For 7 crystals that contain germanium, the table gives the volume per atom and density obtained from PBE calculations in VASP 6.6.1. From the formula alone follows the mean atomic mass, which is therefore not a calculated quantity. With PBE, calculated volumes tend to be slightly too large, so the densities come out slightly too low.

| crystal | volume per atom (Å³) | mean atomic mass (u) | density (g/cm³) |
|---|---|---|---|
| HfNi3Si3Ge (Pm) | 13.9 | 64 | 7.663 |
| Si9GeC2 (P3m1) | 17.5 | 29 | 2.758 |
| ZrWGe2 (P-6m2) | 18.8 | 105 | 9.277 |
| Ge4SeS3 (Pm-3m) | 20.8 | 58 | 4.654 |
| Ge4PbTe3Se2 (I4mm) | 28.5 | 104 | 6.048 |
| Ti3NbSi2Ge2 (Pmmm) | 15.8 | 55 | 5.767 |
| Ta5Ge3 (I4/mcm) | 16.8 | 140 | 13.857 |

In this table, the volume per atom and the density show no clear relation. Here the density is computed as the mean atomic mass over the volume per atom. Masses are in u and volumes in Å³, so the ratio is multiplied by 1.6605 to give g/cm³. Of all entries, Ge4PbTe3Se2 shows the largest volume per atom and HfNi3Si3Ge the smallest, with 28.5 Å³ and 13.9 Å³ respectively. The 3 crystals that contain silicon have a mean volume per atom of 15.7 Å³, the others one of 21.2 Å³.